Computed mean nearest-neighbour distances of selected crystals that contain iron

Listed below are the calculated mean nearest-neighbour distances of 18 crystals that contain iron. The calculations were done with SevenNet-0 in SevenNet. The mean atomic mass is given for reference. It depends only on the formula and was not computed.

| crystal | structure | mean nearest-neighbour distance (Å) | mean atomic mass (u) |
|---|---|---|---|
| TiFe2Sn | Heusler | 2.6148 | 69.6 |
| ZrNbFe4 | F-43m | 2.5931 | 67.9 |
| Fe3CoNi2 | P4/mmm | 2.5053 | 57.3 |
| Al2InFe3Co6 | Immm | 2.4627 | 57.5 |
| VFeCoNi | Pmmm | 2.4543 | 56.1 |
| Fe8W3Mo | P3m1 | 2.4434 | 91.2 |
| LaFe2P2 | I4/mmm | 2.3920 | 62.5 |
| Fe2Co3Pt | Cmmm | 2.3857 | 80.6 |
| LiFeP | P4/nmm | 2.3809 | 31.3 |
| Fe3As | Pm-3n | 2.3753 | 60.6 |
| Fe3PdN | Pm-3m | 2.0911 | 57.6 |
| SrFeCO2 | P4/mmm | 2.0680 | 37.5 |
| Na2LiFeF6 | P-3m1 | 2.0374 | 22.3 |
| LaAl2FeO6 | P4/mmm | 2.0031 | 34.5 |
| TiFe3O6 | R3 | 1.9629 | 31.1 |
| FeCoB2 | Pmc2_1 | 1.9620 | 34.1 |
| Sc3FeC4 | Immm | 1.8736 | 29.8 |
| MnFeH2O4 | Pmc2_1 | 1.3983 | 22.1 |

Among the crystals in the table, TiFe2Sn has the largest mean nearest-neighbour distance (2.6148 Å) and MnFeH2O4 has the smallest mean nearest-neighbour distance (1.3983 Å). Looking down the table, one sees that the mean atomic mass mostly follows the mean nearest-neighbour distance: crystals with a larger mean nearest-neighbour distance usually have a higher mean atomic mass. The trend does not hold for Fe3CoNi2 and Fe2Co3Pt. Although Fe3CoNi2 has the larger mean nearest-neighbour distance of the two (2.5053 Å against 2.3857 Å), its mean atomic mass is lower than that of Fe2Co3Pt (57.3 u against 80.6 u). The mean nearest-neighbour distance hardly distinguishes Fe2Co3Pt (2.3857 Å) from LiFeP (2.3809 Å), but the mean atomic mass does: 80.6 u against 31.3 u.